The following values of defect formation energy, outward shift of the neighbours and maximum shift of a host atom were computed for 9 sulfur vacancies. All calculations were performed with SevenNet-0 in SevenNet 0.13.0.

```
crystal,crystal structure,defect,defect formation energy (eV),mean outward shift of neighbours (Å),max. shift of a host atom (Å)
LiHS,Pmc2_1,"S vacancy (site 1 of 2), cell of 23 atoms",2.338,-1.40,1.4
ZnHgSeS,R3m,"S vacancy, cell of 27 atoms",1.233,-0.36,0.7
CdS,wurtzite,"S vacancy, −1.6% biaxial strain in the (0001) plane, cell of 35 atoms",1.208,-0.22,0.5
Zn2SeS,P-4m2,"S vacancy, cell of 31 atoms",3.738,-0.13,0.9
Mg5ZnS6,Cmmm,"S vacancy (site 2 of 4), cell of 23 atoms",2.780,-0.07,1.3
MgZn2SeS2,P3m1,"S vacancy (next to 4 Zn), cell of 23 atoms",3.671,0.00,0.7
NbS2,–,"S vacancy, sheet, cell of 35 atoms",2.099,0.26,0.5
ScInS3,P6_3/mmc,"S vacancy (4-fold site), cell of 29 atoms",0.826,0.39,0.4
B2CS,R3m,"S vacancy, cell of 27 atoms",1.755,0.39,0.4
```

A tendency can be seen in the table: where the outward shift of the neighbours is larger, the maximum shift of a host atom is usually smaller. If the S vacancy in Mg5ZnS6 is compared with the S vacancy in ZnHgSeS, the tendency is seen to be reversed. The outward shift of the neighbours of the S vacancy in Mg5ZnS6 (-0.07 Å) is larger than that of the S vacancy in ZnHgSeS (-0.36 Å), whereas its maximum shift of a host atom (1.3 Å) is larger than that of the S vacancy in ZnHgSeS (0.7 Å). The same is observed for the S vacancy in MgZn2SeS2 relative to the S vacancy in CdS: with 0.00 Å against -0.22 Å, the outward shift of the neighbours of the S vacancy in MgZn2SeS2 is larger, and yet its maximum shift of a host atom is larger, at 0.7 Å compared with 0.5 Å.